# Point defects in crystals that contain germanium: maximum atomic spin moment and gap between filled and empty levels

Using HSE06@PBE as implemented in GPAW, the maximum atomic spin moment and gap between filled and empty levels of 15 point defects in crystals that contain germanium were calculated. The results are shown below. Before these calculations, the structures were relaxed with PBEsol.

```
crystal,crystal structure,defect,max. spin moment of an atom (μB),gap between filled and empty levels (eV)
Si3Ge3N8,C2,"N vacancy (site 3 of 4), cell of 27 atoms",0.2,0.897
Rb2GeSe3,C2/m,5.56% I,0.1,0.790
SiGe5N8,Pm,"C-doped, cell of 28 atoms",0.2,1.984
SiGeSn2O8,C2,"Sb-doped, cell of 24 atoms",0.2,1.295
SiGeO4,P-42_1m,12.5% N,0.3,2.429
HfSi2GeO8,I-4,"Si vacancy (site 1 of 2), cell of 23 atoms",0.4,2.149
SiGeN2O,Cm,"N vacancy (next to 2 Ge and 1 Si), cell of 29 atoms",0.1,1.086
Si3GeO8,C2,"B-doped, cell of 24 atoms",0.2,1.147
ZrGeO4,Cmmm,"Ge vacancy, cell of 23 atoms",0.6,1.856
Li2ZnGeO4,Pc,6.25% N,0.3,2.480
MgGeN2,P3m1,"Mg vacancy, −2.25% biaxial strain in the (0001) plane, cell of 35 atoms",0.2,1.360
Li4GeO4,Cmcm,"Sb-doped, cell of 36 atoms",0.2,1.415
Si5GeN8,Pm,6.25% C,0.2,2.016
Si2GeN4,P2_1/m,"N interstitial, cell of 29 atoms",0.3,2.817
HfGeO4,I4_1/a,"N-doped, cell of 24 atoms",0.3,2.633
```

As a rule, though with some exceptions, the crystals with the larger gaps between filled and empty levels also have the larger maximum atomic spin moments. SiGeO4 with 12.5% N goes against this trend. Its gap between filled and empty levels is larger than that of the Ge vacancy in ZrGeO4, 2.429 eV against 1.856 eV. Yet its maximum atomic spin moment is smaller, 0.3 μB against 0.6 μB.